Listed here are 16 films that contain oxygen together with their mean nearest-neighbour distance and surface energy, each obtained from a SevenNet-l3i5+D3(BJ) calculation in SevenNet 0.13.0.

```
crystal           crystal structure    film  mean nearest-neighbour distance (Å)  surface energy (J/m²)
Sr2Ca2BiSbO(100)               I4mm   4.8 Å                                2.722                   0.74
Y2O3(0001)                     R-3c  12.4 Å                                2.192                   1.59
LaYO3(11-20)                   P3m1   3.8 Å                                2.187                   1.14
KSbO3(10-11)                    R-3   9.1 Å                                2.098                   0.89
In2O3(10-11)                   R-3c   9.1 Å                                2.085                   1.66
ScInCdO4(11-20)                 R3m   5.1 Å                                2.064                   1.24
ScInO3(0001)                    R-3   4.8 Å                                2.030                   1.42
ZrHfO4(010)                  P2_1/m   3.6 Å                                2.008                   1.16
InGaZnO4(11-20)                 R3m   8.3 Å                                1.960                   1.26
TiO2(001)                  I4_1/amd  14.3 Å                                1.942                   1.33
ZrTiO4(100)                   I-4m2   5.8 Å                                1.909                   0.94
GeSnO4(001)                  P2_1/c  10.3 Å                                1.884                   1.54
Al2O3(0001)                    R-3c   8.7 Å                                1.797                   2.03
BeO(001)                   P4_2/mnm  12.1 Å                                1.587                   2.11
Ag2CO3(001)                  P2_1/m   4.9 Å                                1.564                   0.54
Li2CO3(001)                    C2/c  11.5 Å                                1.494                   0.37
```

The surface energy is highest for BeO(001) and lowest for Li2CO3(001), with values of 2.11 J/m² and 0.37 J/m². In this table, the mean nearest-neighbour distance and the surface energy show no clear relation to each other. KSbO3(10-11) and In2O3(10-11) differ little in mean nearest-neighbour distance (2.098 Å and 2.085 Å) but clearly in surface energy (0.89 J/m² and 1.66 J/m²).